For 10 crystals that contain indium, the table gives the band gap, effective hole mass and effective electron mass that PBEsol calculations in VASP yield.

\begin{tabular}{lrrrr}
\hline
crystal & structure & band gap (eV) & hole mass (mₑ) & electron mass (mₑ) \\
\hline
YAl2InO6 & R32 & 2.3 & 0.743 & 0.345 \\
TaInPb2O6 & I4/m & 2.2 & 0.941 & 0.302 \\
Cs2InAgClF5 & I4mm & 1.8 & 1.429 & 0.438 \\
GaInBi2O6 & P-6m2 & 1.3 & 1.326 & 0.381 \\
In2SnO5 & Pnma & 1.0 & 1.516 & 0.190 \\
Y3AlGa2In2N8 & C222 & 0.8 & 0.772 & 0.192 \\
Al5InSbAs5 & Pm & 0.8 & 0.205 & 0.123 \\
YInN2 & P2\_1/m & 0.7 & 0.801 & 0.132 \\
Al2In2Se3S3 & C2 & 0.7 & 0.604 & 0.088 \\
ZnInCdCuS4 & I-4 & 0.5 & 0.336 & 0.087 \\
\hline
\end{tabular}

- As a rule, the effective electron mass is larger where the band gap is larger.
- Compare YAl2InO6 with Cs2InAgClF5: the band gap is 2.3 eV for YAl2InO6 and 1.8 eV for Cs2InAgClF5, while the effective electron mass is 0.345 mₑ and 0.438 mₑ. So the crystal with the larger band gap here has the smaller effective electron mass.
- The effective electron mass ranges from 0.087 mₑ for ZnInCdCuS4 to 0.438 mₑ for Cs2InAgClF5.
- The 4 crystals that contain oxygen have a mean effective electron mass of 0.304 mₑ, the others a mean of 0.177 mₑ.